Here we list elastic constant C11 and transverse speed of sound for 15 crystals of space group P4/mbm. The calculations used PET-OMat-S and were run in UPET.

| crystal | C11 (GPa) | transverse speed of sound (km/s) |
|---|---|---|
| Hf3Ga2 | 219 | 2.391 |
| Zr2WSi2 | 332 | 3.743 |
| Lu2Pd2Sn | 133 | 1.851 |
| TiTa2Si2 | 329 | 3.430 |
| Ti2RuSi2 | 320 | 4.054 |
| La2Ni2Sn | 83 | 1.658 |
| Ti2PtSi2 | 301 | 3.411 |
| ReMoO6 | 273 | 4.491 |
| Ga3Ge2 | 82 | 1.707 |
| TaNb2B2 | 491 | 4.075 |
| Zr2TaSi2 | 293 | 3.487 |
| Lu2AgGe2 | 132 | 2.357 |
| Ge2Sn3 | 58 | 1.305 |
| Ta2NbB2 | 487 | 3.571 |
| Lu2Pd2Si | 127 | 1.782 |

Among these crystals, the transverse speed of sound of ReMoO6 is highest, at 4.491 km/s. The transverse speed of sound of Ge2Sn3 is lowest, at 1.305 km/s. Sorting by elastic constant C11 roughly sorts by transverse speed of sound too. Crystals with a higher elastic constant C11 mostly have a higher transverse speed of sound.

The trend does not hold for TiTa2Si2 and ReMoO6. Elastic constant C11: 329 GPa for TiTa2Si2, 273 GPa for ReMoO6. Transverse speed of sound: 3.430 km/s for TiTa2Si2, 4.491 km/s for ReMoO6. So TiTa2Si2 has the higher elastic constant C11, but its transverse speed of sound is lower. For the 3 crystals that contain tin, the transverse speed of sound averages 1.605 km/s. For the remaining crystals it averages 3.208 km/s.